Using GPAW 26.7.0 with PBEsol, we computed the mean nearest-neighbour distance and density of 16 crystals that contain sulfur. The results are listed in the table. The mean atomic mass followed from the formula and was therefore not one of the calculated results.

| crystal | mean atomic mass (u) | mean nearest-neighbour distance (Å) | density (g/cm³) |
|---|---|---|---|
| Bi3Se2S (P-3m1) | 136 | 2.9663 | 8.703 |
| Mg2ZnCdS2O2 (Pm) | 40 | 2.0945 | 3.969 |
| LiTaS3 (R3c) | 57 | 2.3898 | 5.066 |
| Ge4TeS3 (Pm-3m) | 64 | 2.7549 | 5.106 |
| ZrHgS3 (R-3c) | 78 | 2.4901 | 5.828 |
| Cs4SnTeS3 (R3m) | 97 | 2.9651 | 4.033 |
| ZnCd3S4 (Cm) | 66 | 2.4203 | 4.755 |
| Ge2Sn2Te2SeS (P4mm) | 94 | 2.7317 | 5.891 |
| Ca3SiS (P3m1) | 36 | 2.8713 | 2.183 |
| Al3Ga5Te2Se2S4 (P1) | 61 | 2.3680 | 3.889 |
| Mg3HgSe2S2 (Cmm2) | 62 | 2.4975 | 4.122 |
| CoAsS (P2/m) | 55 | 2.2397 | 6.309 |
| Pb4Se3S (P4/mmm) | 137 | 3.0002 | 8.239 |
| Ta3Nb3C2S4 (P-3m1) | 81 | 2.3761 | 9.645 |
| Ga2Cu2TeS3 (C2) | 61 | 2.3244 | 4.983 |
| FeAsS (P2_1/c) | 54 | 2.2309 | 6.449 |

I found that a larger mean nearest-neighbour distance usually went together with a higher mean atomic mass. The trend was broken by Ca3SiS and Ta3Nb3C2S4: although the mean nearest-neighbour distance of Ca3SiS (2.8713 Å) was larger than that of Ta3Nb3C2S4 (2.3761 Å), its mean atomic mass (36 u) was lower than that of Ta3Nb3C2S4 (81 u). The mean nearest-neighbour distance ranged from 2.0945 Å for Mg2ZnCdS2O2 to 3.0002 Å for Pb4Se3S.